The table lists minimum direct gap and effective hole mass for 17 crystals of two elements, calculated with rSCAN in GPAW.

```
crystal    structure  minimum direct gap (eV)  hole mass (mₑ)
BN          wurtzite                      9.0            0.67
CsF        rock salt                      6.2            1.95
KH         rock salt                      3.8            1.18
BAs      zinc blende                      3.4            0.22
RbH        rock salt                      3.2            0.98
MgS2            Pa-3                      2.9            1.00
ZnS      zinc blende                      2.7            0.40
GaN         wurtzite                      2.3            0.42
BaTe       rock salt                      2.3            0.41
MgSe2           Pa-3                      2.2            0.75
ZnTe     zinc blende                      1.8            0.22
CuI      zinc blende                      1.6            0.49
CdS         wurtzite                      1.6            0.41
ScN         P6_3/mmc                      1.5            0.35
CdTe     zinc blende                      1.1            0.20
GeTe             R3m                      0.9            0.22
Na3Sb       P6_3/mmc                      0.8            0.31
```

Where the effective hole mass is larger, the minimum direct gap is mostly larger as well. Against the trend, CuI, although its effective hole mass (0.49 mₑ) is larger than that of BAs (0.22 mₑ), has a minimum direct gap of 1.6 eV, which is smaller than the 3.4 eV of BAs. Across the table, the minimum direct gap ranges from 0.8 eV for Na3Sb to 9.0 eV for BN.